**Defect formation energy and maximum gap near the Fermi level calculated for point defects in crystals that contain niobium**

Calculations with PBEsol, run in SIESTA, gave the defect formation energy and maximum gap near the Fermi level of 15 point defects in crystals that contain niobium, which are listed in the table.

| crystal | crystal structure | defect | defect formation energy (eV) | max. gap near the Fermi level (eV) |
|---|---|---|---|---|
| LiNbO3 | R-3 | Nb vacancy, cell of 39 atoms | 16.51 | 2.539 |
| KNbO3 | Amm2 | Nb vacancy, −1% biaxial strain in the (100) plane, cell of 29 atoms | 13.33 | 1.516 |
| Ba2LaNbO6 | I4/m | La vacancy, cell of 39 atoms | 11.80 | 2.755 |
| Li2NbBiO6 | R3 | Bi vacancy, cell of 39 atoms | 7.73 | 0.819 |
| NaLiNb2O6 | R3 | O vacancy (4-fold site), cell of 39 atoms | 6.09 | 2.691 |
| Y2TaNbO8 | P2 | Ta-on-Y antisite (site 2 of 2), cell of 24 atoms | 5.41 | 3.048 |
| NbO2 | I4_1/a | Nb vacancy, cell of 23 atoms | 3.18 | 1.412 |
| Ta3NbO10 | Amm2 | Nb interstitial, cell of 29 atoms | 2.53 | 2.007 |
| Li2TaNbO6 | R3 | O interstitial, cell of 41 atoms | 1.45 | 2.746 |
| YNbO4 | P2/c | H interstitial, cell of 25 atoms | 1.42 | 3.211 |
| NbPO5 | P4/nmm | O interstitial, cell of 29 atoms | 1.27 | 1.865 |
| K2TaNbO6 | P4/mmm | Nb-on-Ta antisite, cell of 40 atoms | 0.81 | 1.453 |
| MgTaNbO6 | P-42_1m | Nb-on-Ta antisite, cell of 36 atoms | 0.80 | 2.270 |
| TaNbO5 | C2/m | Nb-on-Ta antisite, cell of 28 atoms | 0.76 | 1.550 |
| ScNbO4 | P2/c | Sc interstitial, cell of 25 atoms | -0.21 | 2.307 |

In this set, the defect formation energy was highest for the Nb vacancy in LiNbO3, with 16.51 eV, and lowest for the Sc interstitial in ScNbO4, with -0.21 eV. Within this set, knowing the defect formation energy of a crystal said little about its maximum gap near the Fermi level. A mean defect formation energy of 1.96 eV was found for the 6 crystals that contain tantalum, and one of 6.79 eV for all others.